Table of elastic constant C44, c-axis Drude plasma energy and Debye temperature for crystals that contain vanadium

The table lists the elastic constant C44, c-axis Drude plasma energy and Debye temperature of 8 crystals that contain vanadium, as calculated with PBEsol in the unnamed code.

<table>
<tr><th>crystal</th><th>structure</th><th>C44 (GPa)</th><th>c-axis Drude plasma energy (eV)</th><th>elastic Debye temperature (K)</th></tr>
<tr><td>Zr2VC3</td><td>P-3m1</td><td>195.08</td><td>4.1</td><td>764.8</td></tr>
<tr><td>VWC2</td><td>R3m</td><td>59.41</td><td>5.0</td><td>366.4</td></tr>
<tr><td>VRuGe</td><td>P-6m2</td><td>43.45</td><td>6.1</td><td>390.0</td></tr>
<tr><td>VWSi3Ge</td><td>P4mm</td><td>199.91</td><td>2.1</td><td>619.8</td></tr>
<tr><td>VWGe</td><td>I4mm</td><td>75.98</td><td>6.3</td><td>375.0</td></tr>
<tr><td>TaVW2</td><td>P4/mmm</td><td>73.41</td><td>7.8</td><td>305.4</td></tr>
<tr><td>Ta3VC2</td><td>P3m1</td><td>115.34</td><td>2.7</td><td>458.4</td></tr>
<tr><td>TaVMoP3</td><td>P-6</td><td>203.73</td><td>3.8</td><td>553.2</td></tr>
</table>

In most cases, the crystals with a higher c-axis Drude plasma energy are those with a lower Debye temperature. One exception concerns Zr2VC3 and Ta3VC2. The c-axis Drude plasma energy is higher for Zr2VC3 (4.1 eV) than for Ta3VC2 (2.7 eV), while the Debye temperature of Zr2VC3, at 764.8 K, is higher than that of Ta3VC2, at 458.4 K. Of all crystals listed, TaVW2 has the highest c-axis Drude plasma energy (7.8 eV), while VWSi3Ge has the lowest (2.1 eV).